For 9 crystals that contain titanium, we collect here the net spin moments per atom as obtained from PBE calculations carried out in VASP. All calculations start from crystal structures that were first relaxed with PBEsol. The column for mean atomic mass is derived from the chemical formula rather than from the calculations.

```json
[
  {"crystal": "ScTiO3", "structure": "R-3c", "net moment per atom (μB)": 0.199, "mean atomic mass (u)": 28},
  {"crystal": "Ti4FeCoO8", "structure": "F-43m", "net moment per atom (μB)": 0.268, "mean atomic mass (u)": 31},
  {"crystal": "Ti2CrN3", "structure": "Immm", "net moment per atom (μB)": 0.308, "mean atomic mass (u)": 32},
  {"crystal": "TiNb2VO8", "structure": "Cmm2", "net moment per atom (μB)": 0.245, "mean atomic mass (u)": 34},
  {"crystal": "BaTi3O6", "structure": "P4/mmm", "net moment per atom (μB)": 0.173, "mean atomic mass (u)": 38},
  {"crystal": "TiInF4", "structure": "P-43m", "net moment per atom (μB)": 0.167, "mean atomic mass (u)": 40},
  {"crystal": "La2TiNiO6", "structure": "P4/mmm", "net moment per atom (μB)": 0.048, "mean atomic mass (u)": 48},
  {"crystal": "Ti4Co5Ni", "structure": "P4/mmm", "net moment per atom (μB)": 0.089, "mean atomic mass (u)": 54},
  {"crystal": "Hf2TiS6", "structure": "Immm", "net moment per atom (μB)": 0.036, "mean atomic mass (u)": 66}
]
```

Among these crystals, Ti2CrN3 has the largest net spin moment per atom, at 0.308 μB, while Hf2TiS6 has the smallest, at 0.036 μB. A larger net spin moment per atom generally goes along with a lower mean atomic mass in this set. Not every pair follows this pattern. Although Ti2CrN3 has a larger net spin moment per atom than ScTiO3, 0.308 μB versus 0.199 μB, its mean atomic mass of 32 u is higher than that of ScTiO3, which is 28 u.